### Computed band gaps of crystals that contain magnesium

Calculated here with PBEsol+U in VASP: band gaps of 10 crystals that contain magnesium, one row per crystal. Structures were relaxed beforehand with PBEsol. Unlike the other columns, the mean atomic mass was not obtained from the calculations. It follows from the formula.

| crystal | structure | mean atomic mass (u) | band gap (eV) |
|---|---|---|---|
| Mg2ZnHg3O6 | C2/m | 67.65 | 1.66 |
| GdMgGa | P-62m | 83.76 | 0.00 |
| Mg2Zn2Te3S | Cm | 74.28 | 1.22 |
| BaMg2Hg3O6 | C2/m | 73.64 | 2.04 |
| Mg3Zn2CdSe3S3 | P31m | 54.10 | 1.92 |
| Mg4Te2SeS | Amm2 | 57.93 | 1.72 |
| Mg2CuHg3O6 | C2/m | 67.49 | 1.16 |
| Mg4CuO5 | I4/mmm | 24.08 | 0.00 |
| MgZnSnO4 | Imma | 38.91 | 1.26 |
| CaMg2Hg3O6 | C2/m | 65.54 | 2.09 |

The 4 crystals that contain mercury have a mean band gap of 1.74 eV, against 1.02 eV for the rest. Plotted against each other, mean atomic mass and band gap scatter without a clear trend in this set.